The table lists the net spin moment per atom, density of states near the Fermi level and degree of spin polarisation near the Fermi level of 20 crystals that contain vanadium, calculated with r2SCAN in VASP 6.6.1. The geometries come from an earlier relaxation with PBE. Mean atomic masses are given for reference. They follow from the chemical formulas and are not results of the calculations.

| crystal | mean atomic mass (u) | net moment per atom (μB) | DOS within 0.2 eV of the Fermi level (states/eV per atom) | degree of spin polarisation (%) |
|---|---|---|---|---|
| Zr2HfVN4 (Pmm2) | 58.49 | 0.27 | 0.295 | 1 |
| ZrTi2TaVN5 (Imm2) | 48.89 | 0.17 | 0.448 | 15 |
| V6CoCu (P-6m2) | 53.52 | 0.56 | 1.236 | 21 |
| VPbAsN (P3m1) | 86.77 | 0.32 | 0.414 | 27 |
| Sc2V2SiGe (P4mm) | 48.75 | 0.18 | 0.564 | 28 |
| MgVHg6 (P-6m2) | 159.85 | 0.43 | 0.586 | 44 |
| V6AlIn (Pm-3) | 55.93 | 0.47 | 1.090 | 51 |
| K2VCS (P-6m2) | 34.64 | 0.32 | 0.619 | 56 |
| NbVO4 (P-4m2) | 34.64 | 0.33 | 0.070 | 72 |
| NbVO4 (I-4m2) | 34.64 | 0.33 | 0.246 | 82 |
| V3Co2NiSi3 (P3m1) | 45.96 | 0.11 | 0.344 | 87 |
| VNiSi (half-Heusler) | 45.91 | 0.33 | 1.139 | 97 |
| VMnO4 (Cmmm) | 28.31 | 0.67 | 0.275 | 100 |
| VO2 (P4_2/mnm) | 27.65 | 0.33 | 0.460 | 100 |
| VO2 (rutile) | 27.65 | 0.33 | 0.458 | 100 |
| Ba2HfVO6 (P4/mmm) | 60.01 | 0.10 | 0.203 | 100 |
| Na2VF6 (P-3m1) | 23.43 | 0.11 | 0.578 | 100 |
| VAl2BiO6 (R3) | 40.99 | 0.20 | 0.454 | 100 |
| VO2 (I4_1/amd) | 27.65 | 0.33 | 0.576 | 100 |
| HfV2O6 (C222) | 41.82 | 0.22 | 0.180 | 100 |

As a rule, a higher degree of spin polarisation near the Fermi level goes with a lower mean atomic mass, though the pattern is not strict. The trend does not hold everywhere. Compared with K2VCS, Ba2HfVO6 has a higher degree of spin polarisation near the Fermi level (100 % against 56 %), but its mean atomic mass is higher (60.01 u against 34.64 u).